Calculated surface energy and mean nearest-neighbour distance of films with (010) faces

Listed below are the surface energy and mean nearest-neighbour distance of 8 films with (010) faces, as calculated with EAM in LAMMPS.

```
crystal        crystal structure    film  surface energy (J/m²)  mean nearest-neighbour distance (Å)
Fe4Ni(010)                  Fmmm   3.9 Å                  1.618                                 2.44
ZrNi(010)                   Cmcm  19.7 Å                  2.027                                 2.62
Fe3Co2Ni(010)               Cmmm  17.5 Å                  1.724                                 2.44
TaW(010)                    Cmmm   9.2 Å                  2.262                                 2.76
W2Mo(010)                   Fmmm   9.0 Å                  2.432                                 2.71
FeCo(010)                   Cmmm  16.2 Å                  1.774                                 2.44
Fe3Co2(010)                 Fmmm   6.0 Å                  1.714                                 2.44
TaW3Mo(010)                 Fmm2   6.7 Å                  2.373                                 2.73
```

On the whole, surface energy follows mean nearest-neighbour distance: where the mean nearest-neighbour distance is larger, the surface energy tends to be higher. Against this tendency, TaW(010) has a larger mean nearest-neighbour distance than W2Mo(010) (2.76 Å against 2.71 Å) but a lower surface energy (2.262 J/m² against 2.432 J/m²).